Table of formation energy, density, mean nearest-neighbour distance and density of states near the Fermi level for crystals that contain chromium

For 7 crystals that contain chromium, formation energy, density, mean nearest-neighbour distance and density of states near the Fermi level were calculated with PBEsol in VASP and are given in the table.

```
crystal    structure  formation energy (eV/atom)  density (g/cm³)  mean nearest-neighbour distance (Å)  DOS within 0.2 eV of the Fermi level (states/eV per atom)
CrHg6          Fm-3m                       0.202            13.17                                 3.04                                                        0.5
NbCr            Cmmm                       0.166             8.36                                 2.59                                                        0.8
ScCrH2          Pmmm                      -0.147             4.10                                 1.81                                                        0.4
CrReS6          P4/m                      -0.197             4.71                                 2.16                                                        0.5
Cr2MoN3        P-3m1                      -0.451             7.46                                 2.06                                                        0.9
Hf2TiCrN4       Pmm2                      -1.595            10.42                                 2.12                                                        0.4
Sr2ZrCrO6     P4/mmm                      -2.886             5.45                                 2.10                                                        0.4
```

Of the crystals listed, CrHg6 had the highest density, 13.17 g/cm³, and ScCrH2 the lowest density, 4.10 g/cm³. Where the mean nearest-neighbour distance was larger, the density was mostly higher too. Against this tendency, CrReS6 had a larger mean nearest-neighbour distance than Cr2MoN3 (2.16 Å and 2.06 Å) but a lower density (4.71 g/cm³ and 7.46 g/cm³). The mean nearest-neighbour distance was almost equal for CrReS6 and Hf2TiCrN4, at 2.16 Å and 2.12 Å, while the density differed clearly, at 4.71 g/cm³ and 10.42 g/cm³.